Crystals that contain europium: calculated volume per atom, maximum atomic spin moment and formation energy

Below are volume per atom, maximum atomic spin moment and formation energy for 12 crystals that contain europium. All numbers come from LDA calculations run in VASP.

| crystal | volume per atom (Å³) | max. spin moment of an atom (μB) | formation energy (eV/atom) |
|---|---|---|---|
| EuZnSiSe4 (Ama2) | 23.59 | 6.63 | -0.952 |
| Eu4InAg3As4 (P-6m2) | 22.11 | 6.56 | -0.759 |
| LaEuGe4 (P6/mmm) | 21.96 | 6.50 | -0.664 |
| EuGe2 (P6/mmm) | 21.29 | 6.49 | -0.620 |
| EuScAl8 (C2/m) | 18.93 | 6.51 | -0.209 |
| EuCuP (P6_3/mmc) | 17.90 | 6.52 | -1.007 |
| EuSi6 (Cmcm) | 17.86 | 6.55 | -0.186 |
| EuSiCO (P3m1) | 15.35 | 6.17 | -0.465 |
| EuMg2Cu9 (P6_3/mmc) | 13.76 | 6.47 | -0.148 |
| BaEuTi2O6 (I-42m) | 11.77 | 6.45 | -3.588 |
| EuTi2PbO6 (I-42m) | 11.51 | 6.43 | -3.156 |
| EuTiO3 (I4/mcm) | 11.25 | 6.45 | -3.639 |

Sorting by volume per atom puts the crystals roughly, but not strictly, in order of rising maximum atomic spin moment. Not every pair fits. LaEuGe4 has 21.96 Å³ for the volume per atom and EuSi6 has 17.86 Å³, but the maximum atomic spin moment of LaEuGe4 (6.50 μB) is smaller than that of EuSi6 (6.55 μB). Between EuSiCO (6.17 μB) and EuZnSiSe4 (6.63 μB) lies the whole spread of maximum atomic spin moment in this table. Splitting the table, the 4 crystals that contain oxygen give a mean maximum atomic spin moment of 6.38 μB, and the remaining ones 6.53 μB.